Each of the 12 crystals that contain iron in the table has its volume per atom and net spin moment per atom from a calculation with PBE, run in VASP 6.6.1.

| crystal | volume per atom (Å³) | net moment per atom (μB) |
|---|---|---|
| Al4Ga2Fe (Cmcm) | 15.37 | 0.000 |
| Cr6FeMo6 (R-3m) | 13.50 | 0.000 |
| BaFeGe (Pnma) | 26.71 | 0.000 |
| In2Fe (Fmmm) | 19.74 | 0.000 |
| Sc6Fe2Sn (Immm) | 20.51 | 0.034 |
| SrFeNO2 (P4/mmm) | 11.48 | 0.423 |
| MnIn2FeO6 (P-6m2) | 12.14 | 0.861 |
| LaIn2Fe4Ni5 (P4/mbm) | 14.56 | 0.987 |
| FeCoPd4 (Pnma) | 14.21 | 1.029 |
| Zn2AlFe20C6 (Fm-3m) | 10.01 | 1.299 |
| FeCoNi2 (F-43m) | 11.20 | 1.395 |
| FeCo2Ni (R3m) | 11.05 | 1.571 |

The volume per atom and the net spin moment per atom tend to move in opposite directions: a larger volume per atom usually comes with a smaller net spin moment per atom. Compare FeCoPd4 with SrFeNO2: a larger volume per atom for FeCoPd4 (14.21 Å³ against 11.48 Å³) comes with a larger net spin moment per atom (1.029 μB against 0.423 μB). Averaged over the 3 crystals that contain cobalt, the net spin moment per atom is 1.332 μB. For the remaining crystals it is 0.400 μB.